Computed volume per atom, minimum optical phonon frequency and maximum zone-centre phonon frequency without LO shift for crystals of two elements

We calculated the volume per atom, minimum optical phonon frequency and maximum zone-centre phonon frequency without LO shift of 12 crystals of two elements with revPBE+D3(BJ) in CP2K and list the results below.

```
crystal  structure  volume per atom (Å³)  min. optical phonon at Γ (cm⁻¹)  max. phonon at Γ, no LO shift (cm⁻¹)
InTe      P6_3/mmc                 34.92                               21                                   212
LaHg2       P6/mmm                 25.34                               45                                   121
HgS         P3_221                 22.87                               35                                   312
InS           C2/m                 22.50                               50                                   298
ZnSe      wurtzite                 22.43                               51                                   231
As2Se3        C2/m                 22.04                               62                                   247
As2S3         C2/m                 19.36                               73                                   345
SiS2        rutile                 16.49                             -118                                   531
Cu2O         Pn-3m                 12.88                               63                                   662
ZnO       wurtzite                 12.18                               89                                   547
GaN       wurtzite                 11.56                              169                                   682
BaB6         Pm-3m                 10.84                              200                                  1162
```

The smallest volume per atom, 10.84 Å³, belongs to BaB6, and the largest, 34.92 Å³, to InTe. Ordered by volume per atom, the crystals fall roughly into the reverse order of maximum zone-centre phonon frequency without LO shift. HgS is an exception: its volume per atom is larger than that of ZnSe (22.87 Å³ against 22.43 Å³), yet its maximum zone-centre phonon frequency without LO shift is higher (312 cm⁻¹ against 231 cm⁻¹). Imaginary phonon frequencies are given in the table as negative values. Each one indicates an instability of the structure in its present form.